### Hydrogen interstitials in crystals that contain carbon: maximum shift of a host atom and density of states near the Fermi level

The values in the table come from PBEsol calculations in VASP and give the maximum shift of a host atom and density of states near the Fermi level of 13 hydrogen interstitials in crystals that contain carbon.

```
crystal   crystal structure                            defect  max. shift of a host atom (Å)  DOS within 0.4 eV of the Fermi level (states/eV per atom)
ZrTa2C3               P-3m1  H interstitial, cell of 37 atoms                           0.10                                                       0.28
Ta4NbC5                C2/m  H interstitial, cell of 31 atoms                           0.15                                                       0.31
NbC             zinc blende  H interstitial, cell of 33 atoms                           0.07                                                       0.47
TaC               rock salt  H interstitial, cell of 33 atoms                           0.14                                                       0.29
TaNbC2                 R-3m  H interstitial, cell of 29 atoms                           0.16                                                       0.31
Zr2TaC2N             I4/mmm  H interstitial, cell of 31 atoms                           0.07                                                       0.27
Hf5CN4                 R-3m  H interstitial, cell of 31 atoms                           0.13                                                       0.26
HfTaNbC3               P3m1  H interstitial, cell of 25 atoms                           0.14                                                       0.28
Ta2AlC             P6_3/mmc  H interstitial, cell of 33 atoms                           0.08                                                       0.31
ZrWC                   P3m1  H interstitial, cell of 28 atoms                           0.05                                                       0.51
TiVCN                   R3m  H interstitial, cell of 29 atoms                           0.19                                                       0.42
TiWMoC2                 R3m  H interstitial, cell of 36 atoms                           0.09                                                       0.55
Cr2GeC             P6_3/mmc  H interstitial, cell of 33 atoms                           0.12                                                       0.94
```

The table shows no clear relation between the maximum shift of a host atom and the density of states near the Fermi level.